## A table of density of states near the Fermi level and work function for films that contain germanium

Below are the density of states near the Fermi level and work function of 14 films that contain germanium. They come from RPBE calculations in SIESTA. We used structures relaxed with PBEsol.

| crystal | crystal structure | film | DOS within 0.2 eV of the Fermi level (states/eV per atom) | work function (eV) |
|---|---|---|---|---|
| PdPtSiGe(001) | P2_1/m | 12.2 Å | 0.335 | 4.28 |
| W3Si4Ge2(100) | C2/m | 11.9 Å | 0.341 | 4.46 |
| Si2GeC(010) | Cm | 5.1 Å | 0.391 | 4.84 |
| Ti2Si3Ge(100) | C2 | 8.4 Å | 0.466 | 3.90 |
| PtGe2(100) | Pnnm | 11.6 Å | 0.481 | 4.51 |
| NiGe(001) | Pnma | 5.7 Å | 0.521 | 4.07 |
| WGe2(110) | I4/mmm | 9.4 Å | 0.618 | 4.07 |
| WMoSi3Ge(010) | Amm2 | 4.6 Å | 0.619 | 4.17 |
| NiPtSiGe(100) | Pmn2_1 | 3.5 Å | 0.643 | 4.66 |
| TiNbGe2(010) | Cmmm | 9.4 Å | 0.667 | 3.36 |
| PdIrGe(100) | P4/nmm | 7.7 Å | 0.675 | 4.55 |
| CoAuSiGe(100) | Pmn2_1 | 3.6 Å | 0.725 | 4.34 |
| TiSiGe(010) | Fdd2 | 8.6 Å | 0.890 | 3.56 |
| GaNi6Ge(111) | – | 8 Å, Ge at the surface | 1.002 | 4.34 |

The highest density of states near the Fermi level in the table belongs to GaNi6Ge(111) (1.002 states/eV per atom). The lowest density of states near the Fermi level belongs to PdPtSiGe(001) (0.335 states/eV per atom). We find no clear link between density of states near the Fermi level and work function in these crystals. TiNbGe2(010) and PdIrGe(100) nearly match in density of states near the Fermi level: 0.667 states/eV per atom against 0.675 states/eV per atom. In work function they do not: 3.36 eV against 4.55 eV.